Using VASP at the mBEEF level, we computed the minimum direct gaps of 7 crystals that contain selenium. The table collects these results. Each crystal structure was first relaxed with HSE06+D3, and the calculations started from these geometries. Unlike the other values, the mean atomic mass needs no calculation beyond the formula.

\begin{tabular}{lrrr}
\hline
crystal & structure & minimum direct gap (eV) & mean atomic mass (u) \\
\hline
HfSe2 & CdI2 type & 1.8 & 112.1 \\
InSe & P-6m2 & 1.0 & 96.9 \\
InSe & P6\_3/mmc & 1.0 & 96.9 \\
Mo4Se7S & R3m & 1.5 & 80.7 \\
Se2C & Pnma & 2.9 & 56.7 \\
H2SeC4N & P2\_1/c & 3.2 & 17.9 \\
H3SeC4 & P2\_1/c & 2.7 & 16.3 \\
\hline
\end{tabular}

The 3 crystals that contain carbon have a mean minimum direct gap of 2.9 eV, the others one of 1.3 eV. In most cases, the crystal with the larger minimum direct gap has the lower mean atomic mass. HfSe2 and InSe (P-6m2) go against this. The minimum direct gap is larger for HfSe2 (1.8 eV) than for InSe (P-6m2) (1.0 eV), whereas the mean atomic mass of HfSe2, 112.1 u, is higher than that of InSe (P-6m2), 96.9 u.